The following table covers 11 crystals that contain sulfur. Their band gaps are not measured values but results of PBE calculations that I carried out with FLEUR MaX-R8.1. Before these calculations, I relaxed the crystal structures with PBEsol. The mean atomic mass follows directly from the formula and does not depend on the calculations.

| crystal | structure | mean atomic mass (u) | band gap (eV) |
|---|---|---|---|
| Pb2SeS | P4/mmm | 131.4 | 0.16 |
| Pb5TeSe2S2 | R-3m | 138.6 | 0.35 |
| LiZnAgS2 | I-4m2 | 48.9 | 0.62 |
| Ag6HS2Cl | C2 | 74.8 | 0.98 |
| NiPtS2 | P-3m1 | 79.5 | 0.00 |
| NaLaS2 | I4_1/amd | 56.5 | 2.41 |
| Ge2SeS | P4/mmm | 64.1 | 0.00 |
| HfSiS | P4/nmm | 79.5 | 0.00 |
| CaS3 | Pmm2 | 34.1 | 0.00 |
| PtMoS4 | Imma | 69.9 | 0.00 |
| SrLi2SnS4 | I-42m | 43.6 | 2.50 |

No clear trend links the mean atomic masses in the table to the band gaps.